Calculations with HSE06 in the unnamed code gave the maximum gap near the Fermi level, distance to the site's neighbours and change in volume per atom shown here. The table contains 10 point defects in crystals that contain sulfur.

| crystal | crystal structure | defect | max. gap near the Fermi level (eV) | mean distance to neighbours (Å) | change in volume (%) |
|---|---|---|---|---|---|
| CuInS2 | I-42d | 25% Mo | 0.3 | 2.32 | 3.76 |
| HgS | zinc blende | Pb-doped, cell of 32 atoms | 0.8 | 2.81 | 2.04 |
| AgSbS | Pnma | O-doped, cell of 24 atoms | 0.8 | 2.30 | -2.86 |
| PtS | P4_2/mmc | Pd-doped, cell of 32 atoms | 1.5 | 2.33 | 0.07 |
| Ga2TeS2 | I4_1md | Bi-doped, cell of 40 atoms | 1.6 | 2.71 | 0.14 |
| BaLaAlS4 | P2_1/m | Zr-doped, cell of 28 atoms | 1.7 | 2.70 | -1.45 |
| In2S3 | R-3c | 25% Y | 2.1 | 2.73 | 3.78 |
| AgGaS2 | I-42d | Al-doped, cell of 64 atoms | 2.3 | 2.26 | -0.11 |
| AlAgS2 | P3m1 | 2.78% Te | 2.4 | 2.62 | 1.30 |
| ZnS | wurtzite | 12.5% Te | 2.6 | 2.56 | 5.15 |

Knowing the maximum gap near the Fermi level of a crystal here gives no clear hint about its change in volume per atom. The largest value of the maximum gap near the Fermi level is 2.6 eV, for ZnS with 12.5% Te. The smallest is 0.3 eV, for CuInS2 with 25% Mo.